This table gives the mean nearest-neighbour distance and electron affinity of 9 sheets that contain selenium. All values were calculated with PBEsol using VASP 6.6.1.

```
crystal      mean nearest-neighbour distance (Å)  electron affinity (eV)
Bi3SbTe4Se2                                2.974                    4.67
GeBi2Te2Se2                                2.896                    4.96
GaIn5Te5Se                                 2.721                    4.32
Sn3Se4S2                                   2.637                    5.22
Zr4TeSe3S4                                 2.601                    5.22
Pt4SnSe10                                  2.511                    4.44
Ga2TeSe                                    2.496                    3.93
SnAsSe3                                    2.487                    4.50
SiSnSe2S2                                  2.428                    5.55
```

Of the crystals in the table, SiSnSe2S2 has the largest electron affinity (5.55 eV) and Ga2TeSe the smallest (3.93 eV). In this table I see no clear relation between the mean nearest-neighbour distance and the electron affinity. The mean electron affinity is 5.33 eV among the 3 crystals that contain sulfur and 4.47 eV among the others.